# Calculated minimum direct gaps for crystals that contain selenium

I calculated the minimum direct gaps of 13 crystals that contain selenium with LDA. The program used was Elk 10.4.9. The results are collected in the table. The structures used here come from an earlier relaxation with rev-vdW-DF2. The calculations did not produce the mean atomic mass. It was worked out from the formula.

<table>
<tr><th>crystal</th><th>minimum direct gap (eV)</th><th>mean atomic mass (u)</th></tr>
<tr><td>PbSe (Cmcm)</td><td>0.64</td><td>143</td></tr>
<tr><td>PbSe (rock salt)</td><td>0.26</td><td>143</td></tr>
<tr><td>Pb4TeSeS2 (Pmm2)</td><td>0.40</td><td>137</td></tr>
<tr><td>Pb2SeS (R-3m)</td><td>0.27</td><td>131</td></tr>
<tr><td>W3MoTe4Se4 (P3m1)</td><td>0.65</td><td>123</td></tr>
<tr><td>HfSe2 (CdI2 type)</td><td>1.31</td><td>112</td></tr>
<tr><td>SnPbSeS (Pm)</td><td>0.78</td><td>109</td></tr>
<tr><td>TeSe2 (C2/m)</td><td>0.76</td><td>95</td></tr>
<tr><td>Ge2Sn2TeSe3 (Pm)</td><td>0.50</td><td>93</td></tr>
<tr><td>GeSnSe2 (Pmc2_1)</td><td>0.83</td><td>87</td></tr>
<tr><td>MoSe2 (P6_3/mmc)</td><td>1.42</td><td>85</td></tr>
<tr><td>GeSe (Pnma)</td><td>0.81</td><td>76</td></tr>
<tr><td>ZrSeS (P-3m1)</td><td>1.10</td><td>67</td></tr>
</table>

Among these crystals, the minimum direct gap is largest for MoSe2, with 1.42 eV. It is smallest for PbSe (rock salt), with 0.26 eV. Crystals with a higher mean atomic mass tend to have a smaller minimum direct gap. This is a general trend and not a strict rule. The trend does not hold for HfSe2 and Ge2Sn2TeSe3. HfSe2 has a mean atomic mass of 112 u, while Ge2Sn2TeSe3 has 93 u. However, HfSe2 has a minimum direct gap of 1.31 eV, which is larger than the 0.50 eV of Ge2Sn2TeSe3. A mean minimum direct gap of 0.47 eV is found for the 5 crystals that contain lead. The remaining crystals give a mean of 0.92 eV. Some of these crystals exist only on paper. Calculations like ours cannot show whether all of them can be made.